Densities of states near the Fermi level of crystals that contain platinum

The following table contains calculated values: the densities of states near the Fermi level of 13 crystals that contain platinum, obtained with LDA in SIESTA 5.4.2. The mean atomic mass is included for reference. It is derived from the formula, not from the calculations.

| crystal | structure | mean atomic mass (u) | DOS within 0.2 eV of the Fermi level (states/eV per atom) |
|---|---|---|---|
| Ni3PtSi4 | R3 | 60 | 0.370 |
| NbPtS4 | C2/m | 69 | 0.609 |
| PdPtSi2 | P2_1/m | 89 | 0.234 |
| CoNiPt2Si2 | R-3m | 94 | 0.780 |
| CoAu2PtSi4 | Pm | 95 | 0.350 |
| NiPt2RuSi2 | R-3m | 101 | 0.900 |
| Cu3PtSn4 | P2/m | 108 | 0.324 |
| Pt3Si2 | P-3m1 | 128 | 0.367 |
| PtIrGe2 | Pmn2_1 | 133 | 0.147 |
| PtWSi | Cmcm | 136 | 0.609 |
| PtSnTe4 | P2/m | 137 | 0.402 |
| NiPt3Te4 | R3m | 144 | 0.497 |
| In2CuAgPt4 | P4/mmm | 148 | 0.240 |

The highest density of states near the Fermi level is found for NiPt2RuSi2 and the lowest for PtIrGe2. For this set, the mean atomic mass and the density of states near the Fermi level appear to be unrelated.